Calculated density and volume per atom of crystals of space group C2/m that contain oxygen

For 11 crystals of space group C2/m that contain oxygen, the density and volume per atom given here were obtained from PET-OMAD-S calculations carried out with UPET. The mean atomic mass needs no calculation of the crystal and is obtained from the formula alone.

```
crystal   density (g/cm³)  volume per atom (Å³)  mean atomic mass (u)
Mg5ZnO6              4.15                 9.440                    24
LiCuO2               4.58                 9.290                    26
NaCuO2               4.23                11.621                    30
ZrTi3O8              4.61                10.886                    30
V2Zn2O7              4.35                11.972                    31
KCuO2                3.82                14.630                    34
NbCoO4               5.14                11.611                    36
In2Ge2O7             5.65                13.018                    44
Rb2TeO3              4.10                23.385                    58
HfWO5                7.48                14.024                    63
BaBiO3               7.98                16.413                    79
```

Of all the crystals in the table, Rb2TeO3 shows the largest volume per atom (23.385 Å³) and LiCuO2 the smallest (9.290 Å³). In general, a larger volume per atom goes along with a higher mean atomic mass in this set. V2Zn2O7 and NbCoO4 go against this: V2Zn2O7 has the larger volume per atom of the two (11.972 Å³ against 11.611 Å³), yet its mean atomic mass is lower (31 u against 36 u). Another case of this kind is found in KCuO2 and In2Ge2O7. At 14.630 Å³, the volume per atom of KCuO2 is larger than the 13.018 Å³ of In2Ge2O7, but the mean atomic mass of KCuO2, 34 u, is lower than the 44 u of In2Ge2O7.